**Calculated mean nearest-neighbour distance, formation energy and band gap for crystals that contain caesium**

Calculated mean nearest-neighbour distance, formation energy and band gap are given for 11 crystals that contain caesium. The calculations were done with PBEsol in VASP 6.6.1. The mean atomic mass is not a result of the calculations. It follows from the formula.

| crystal | mean nearest-neighbour distance (Å) | formation energy (eV/atom) | mean atomic mass (u) | band gap (eV) |
|---|---|---|---|---|
| CsKZnS2O6 (R3m) | 1.8554 | -1.636 | 36.1 | 3.961 |
| Cs2NaGaF6 (Fm-3m) | 2.2027 | -2.836 | 47.3 | 6.086 |
| Cs2InTlH6 (Fm-3m) | 2.2556 | -0.053 | 59.1 | 0.000 |
| CsKS2 (P-62m) | 2.6993 | -0.962 | 59.0 | 1.543 |
| CsAgF3 (I4/mcm) | 2.3143 | -1.893 | 59.6 | 0.000 |
| Cs3KAg4F12 (P422) | 2.3100 | -1.883 | 54.9 | 0.000 |
| Cs2AgAuO2 (C2/m) | 2.3339 | -0.827 | 100.4 | 1.461 |
| CsRb3Au7Sn2 (R3m) | 2.9241 | -0.298 | 154.3 | 0.000 |
| Cs2PtCl4 (P4/mmm) | 2.6401 | -1.418 | 86.1 | 2.067 |
| Cs3CdPb2F9 (P-3m1) | 2.4967 | -2.493 | 73.1 | 3.601 |
| Cs4Pb4BrCl11 (Pm) | 2.9506 | -1.541 | 91.5 | 3.098 |

At the top of the range in mean nearest-neighbour distance stands Cs4Pb4BrCl11, with 2.9506 Å. At the bottom stands CsKZnS2O6, with 1.8554 Å. In most cases, a higher mean atomic mass goes with a larger mean nearest-neighbour distance. Exceptions may occur. Against this tendency, the mean nearest-neighbour distance of Cs2AgAuO2 (2.3339 Å) is smaller than that of CsKS2 (2.6993 Å), although Cs2AgAuO2 has a higher mean atomic mass (100.4 u against 59.0 u).